For 17 crystals that contain bismuth I calculated the volume per atom and maximum zone-centre phonon frequency without LO shift with CHGNet 0.3.0, using the chgnet package. The results are in the table below.

| crystal | structure | volume per atom (Å³) | max. phonon at Γ, no LO shift (cm⁻¹) |
|---|---|---|---|
| PdBi | NiAs type | 23.220 | 121.49 |
| LaSc2BiO6 | R32 | 13.416 | 651.56 |
| AlRuBi2O6 | P4/mmm | 11.900 | 761.24 |
| Bi2SeO2 | I4/mmm | 19.225 | 378.00 |
| InFe2BiO6 | R3 | 12.305 | 544.30 |
| GdPtBi | half-Heusler | 26.235 | 86.80 |
| ScFe2BiO6 | R3 | 12.143 | 573.82 |
| FeRuBi2O6 | R3 | 13.075 | 647.47 |
| TiAl2BiO6 | R3 | 10.645 | 612.79 |
| PtBi | NiAs type | 23.581 | 116.21 |
| LaFe2BiO6 | R3 | 12.695 | 534.41 |
| Ba2BiSbO6 | P4/mmm | 16.654 | 543.91 |
| LiNbFeBiO6 | Pm | 14.418 | 723.50 |
| LaLu2BiO6 | Pm | 14.722 | 520.37 |
| YPtBi | half-Heusler | 25.783 | 106.55 |
| Sc2TiBiO6 | R3 | 12.704 | 504.27 |
| ScMn2BiO6 | R3 | 12.293 | 492.06 |

The highest maximum zone-centre phonon frequency without LO shift in the table belongs to AlRuBi2O6 (761.24 cm⁻¹), the lowest to GdPtBi (86.80 cm⁻¹). Where the volume per atom is larger, the maximum zone-centre phonon frequency without LO shift is usually lower. One exception is LiNbFeBiO6: its volume per atom is larger than that of ScMn2BiO6 (14.418 Å³ against 12.293 Å³), yet its maximum zone-centre phonon frequency without LO shift is higher (723.50 cm⁻¹ against 492.06 cm⁻¹). The 13 crystals that contain oxygen have a mean maximum zone-centre phonon frequency without LO shift of 575.98 cm⁻¹. The others average 107.76 cm⁻¹.